**Films with (0001) faces that contain sulfur: electron affinity and mean nearest-neighbour distance**

The table below lists the electron affinity and mean nearest-neighbour distance of 8 films with (0001) faces that contain sulfur, calculated with PBE in GPAW.

| crystal | crystal structure | film | electron affinity (eV) | mean nearest-neighbour distance (Å) |
|---|---|---|---|---|
| In2S3(0001) | R-3c | 8.9 Å | 5.06 | 2.601 |
| In2Rh4S9(0001) | – | 8 Å, In at the surface | 4.35 | 2.359 |
| Al2Rh4S9(0001) | – | 8 Å, Al at the surface | 5.27 | 2.337 |
| Rh2S3(0001) | – | 8 Å, Rh at the surface | 4.89 | 2.290 |
| Rh4Ir2S9(0001) | – | 8 Å, Ir at the surface | 5.11 | 2.280 |
| Cu6Ag2SO3(0001) | – | 12 Å, S at the surface | 4.34 | 1.969 |
| Ge5S4O6(0001) | – | 10 Å, S at the surface | 4.31 | 1.892 |
| Si2SO3(0001) | – | 7 Å, S at the surface | 4.30 | 1.687 |

- The electron affinity and the mean nearest-neighbour distance show a broad tendency to go together. Crystals with a larger electron affinity mostly also have a larger mean nearest-neighbour distance.
- The trend does not hold for all pairs. The electron affinity of Rh4Ir2S9(0001) is larger than that of In2Rh4S9(0001) (5.11 eV against 4.35 eV), but its mean nearest-neighbour distance is smaller (2.280 Å against 2.359 Å).
- Of all crystals listed, In2S3(0001) shows the largest mean nearest-neighbour distance (2.601 Å). At the other end of the range stands Si2SO3(0001), with 1.687 Å.